### Crystals of three elements: heat capacity at 300 K, minimum optical phonon frequency and volume per atom

The table listed the heat capacity at 300 K, minimum optical phonon frequency and volume per atom of 9 crystals of three elements, calculated with PBEsol in VASP 6.6.1.

```
crystal	structure	isobaric heat capacity at 300 K (J/(K·mol of atoms))	min. optical phonon at Γ (cm⁻¹)	volume per atom (Å³)
KAgF4	I4/mcm	22.5	28.40	16.6
Mg4TeSe3	Cm	23.2	44.65	27.8
TiInAu2	Heusler	25.6	84.07	17.6
YInAg2	Heusler	25.4	91.78	20.3
ZnSO4	I-4	16.5	99.99	15.2
VInO4	Cmcm	18.6	101.90	13.6
SrFe2P2	I4/mmm	22.1	128.34	15.9
Li2CuSn	F-43m	23.0	142.97	15.0
ZrTi2C3	Immm	18.1	248.75	10.9
```

Of the crystals listed, ZrTi2C3 had the highest minimum optical phonon frequency, 248.75 cm⁻¹, and KAgF4 had the lowest minimum optical phonon frequency, 28.40 cm⁻¹. The table showed a tendency for crystals of higher minimum optical phonon frequency to have a smaller volume per atom. An exception was YInAg2: its minimum optical phonon frequency of 91.78 cm⁻¹ was higher than the 28.40 cm⁻¹ of KAgF4, yet its volume per atom, 20.3 Å³, was larger than that of KAgF4, 16.6 Å³.